I've put the maximum atomic spin moment and maximum gap near the Fermi level of 10 point defects in crystals that contain oxygen into the table below. The figures come from N12 calculations run in VASP 6.6.1. Bear in mind that the structures were relaxed with a different method, r2SCAN, before these runs.

```
crystal	crystal structure	defect	max. spin moment of an atom (μB)	max. gap near the Fermi level (eV)
BaTiO3	R3m	Rb-doped, cell of 45 atoms	0.0	2.3
YTaO4	P2/c	Sr-doped, cell of 24 atoms	0.1	4.1
Sr3Ti2O7	I4/mmm	In-doped, cell of 48 atoms	0.1	1.8
YGaO3	Pnma	Cd-doped, cell of 40 atoms	0.2	3.6
Ba2CuO2F	R-3m	Ba vacancy, cell of 41 atoms	0.2	2.6
LaAlO3	R-3c	25% Pb	0.2	1.4
SrCaTi2O6	I-42m	Ti vacancy, cell of 39 atoms	0.4	1.7
ZnO	wurtzite	Pt-doped, cell of 36 atoms	1.2	0.5
GeO2	P3_121	Ni-doped, cell of 27 atoms	1.9	1.5
BiFeO3	R3c	Ga-doped, cell of 40 atoms	3.6	0.7
```

The maximum atomic spin moment is largest for Ga-doped BiFeO3, at 3.6 μB, and smallest for Rb-doped BaTiO3, at 0.0 μB. The table suggests that the maximum atomic spin moment tends to be smaller in crystals whose maximum gap near the Fermi level is larger, at least as a rule. There are exceptions, such as Cd-doped YGaO3 compared with In-doped Sr3Ti2O7. The maximum gap near the Fermi level is larger for Cd-doped YGaO3, at 3.6 eV rather than 1.8 eV, and yet the maximum atomic spin moment is larger, at 0.2 μB rather than 0.1 μB.